### Crystals that contain oxygen compared by net spin moment per atom, degree of spin polarisation near the Fermi level and density of states near the Fermi level

For 18 crystals that contain oxygen we computed the net spin moment per atom, degree of spin polarisation near the Fermi level and density of states near the Fermi level at the PBE level in Quantum ESPRESSO. The results are given in the following table.

| crystal | net moment per atom (μB) | degree of spin polarisation (%) | DOS within 0.2 eV of the Fermi level (states/eV per atom) |
|---|---|---|---|
| SrCo2CO (Fmmm) | 0.02 | 1.5 | 0.464 |
| SrVO3 (cubic perovskite) | 0.07 | 15.1 | 0.339 |
| SrFe2PbO6 (P4/mmm) | 0.73 | 18.5 | 0.210 |
| SrFeO3 (cubic perovskite) | 0.71 | 23.7 | 0.216 |
| ScRu2BiO6 (R3) | 0.20 | 59.2 | 0.541 |
| NaScFe2O4 (P4/mmm) | 0.76 | 61.0 | 0.474 |
| CoAgO2 (P4/mmm) | 0.80 | 65.2 | 0.925 |
| YFeO3 (cubic perovskite) | 0.53 | 66.8 | 0.490 |
| VCdSO2 (P4/mmm) | 0.17 | 72.0 | 0.301 |
| Sr2OsGeO6 (Fm-3m) | 0.20 | 75.3 | 0.390 |
| Be3CuO4 (Amm2) | 0.12 | 76.6 | 0.310 |
| InCoO3 (P6_3/mmc) | 0.34 | 80.7 | 0.571 |
| Ba2CaOsO6 (Fm-3m) | 0.20 | 86.9 | 0.471 |
| VPbSeO2 (P4/mmm) | 0.22 | 89.4 | 0.364 |
| VBiO3 (R3m) | 0.40 | 97.9 | 0.592 |
| Mg2ZnCuO4 (R3m) | 0.12 | 99.9 | 0.404 |
| YTiAl2O6 (P-3m1) | 0.10 | 100.0 | 0.266 |
| Ba2FeMoO6 (Fm-3m) | 0.40 | 100.0 | 0.200 |

Of all the crystals listed, CoAgO2 has the highest density of states near the Fermi level at 0.925 states/eV per atom, while Ba2FeMoO6 has the lowest at 0.200 states/eV per atom. Comparing the density of states near the Fermi level with the net spin moment per atom across the table shows no clear pattern.